**Calculated density and mean nearest-neighbour distance across crystals that contain silicon**

The values of density and mean nearest-neighbour distance in the table come from SevenNet-l3i5 calculations in SevenNet on 10 crystals that contain silicon. We derive the mean atomic mass from the formula, not from the calculations.

| crystal | structure | density (g/cm³) | mean nearest-neighbour distance (Å) | mean atomic mass (u) |
|---|---|---|---|---|
| ZrTa2Si6 | C222 | 7.509 | 2.5924 | 69.1 |
| Ta3WSi2 | C2 | 13.693 | 2.5734 | 130.5 |
| Zn4SiGe3As8 | C2 | 4.904 | 2.4280 | 69.2 |
| SiSe2 | Fdd2 | 3.217 | 2.3114 | 62.0 |
| Si3SnC2 | P321 | 4.212 | 1.9078 | 37.8 |
| SiTe2 | I-42d | 4.371 | 2.5367 | 94.4 |
| SiGeSn2O8 | P2/m | 6.053 | 1.8987 | 38.8 |
| CoNi2Si6 | I4/mmm | 4.856 | 2.3251 | 38.3 |
| Si5SnC6 | Cm | 4.045 | 1.9143 | 27.6 |
| Ni2Si | antifluorite | 6.444 | 2.3005 | 48.5 |

Of all entries, ZrTa2Si6 has the largest mean nearest-neighbour distance, at 2.5924 Å, and SiGeSn2O8 has the smallest, at 1.8987 Å. Where the mean nearest-neighbour distance is larger, the mean atomic mass is usually higher too.

An exception is ZrTa2Si6, whose mean nearest-neighbour distance of 2.5924 Å is larger than that of SiTe2 (2.5367 Å), while its mean atomic mass, 69.1 u, is lower than that of SiTe2, 94.4 u. The comparison of CoNi2Si6 with Ni2Si gives a further exception. With 2.3251 Å against 2.3005 Å, CoNi2Si6 has the larger mean nearest-neighbour distance, while its mean atomic mass of 38.3 u is lower than the 48.5 u of Ni2Si. ZrTa2Si6 and Ta3WSi2 have nearly the same mean nearest-neighbour distance (2.5924 Å and 2.5734 Å) but clearly different values of the mean atomic mass (69.1 u and 130.5 u).